# Computed minimum direct gaps for crystals of four elements

Using the unnamed code with HSE06+D3(BJ)-ATM, we computed the minimum direct gaps of 9 crystals of four elements, and the table reports the results. All structures used here were relaxed beforehand with PBEsol. The mean atomic mass in the table is not a result of the calculations but follows directly from the formula.

\begin{tabular}{lrr}
\hline
crystal & minimum direct gap (eV) & mean atomic mass (u) \\
\hline
Ga5SbAs2P2 (Imm2) & 1.3 & 68 \\
LuV4AgO12 (P-1) & 2.7 & 38 \\
Mg2ZnCdO4 (C2/m) & 3.0 & 36 \\
Ba2TaBiO6 (R-3) & 3.6 & 76 \\
Ba2TaBiO6 (Fm-3m) & 3.7 & 76 \\
Sr2TiSnO6 (P4/mmm) & 3.9 & 44 \\
LuTa4AgO12 (P-1) & 4.0 & 67 \\
ZrHf2TiO8 (C222) & 4.6 & 52 \\
Ba2ZrTiO6 (Amm2) & 4.7 & 51 \\
\hline
\end{tabular}

Sorting the crystals by minimum direct gap does not bring any clear order into their mean atomic masses. The 3 crystals that contain titanium have a mean minimum direct gap of 4.4 eV, the others one of 3.1 eV.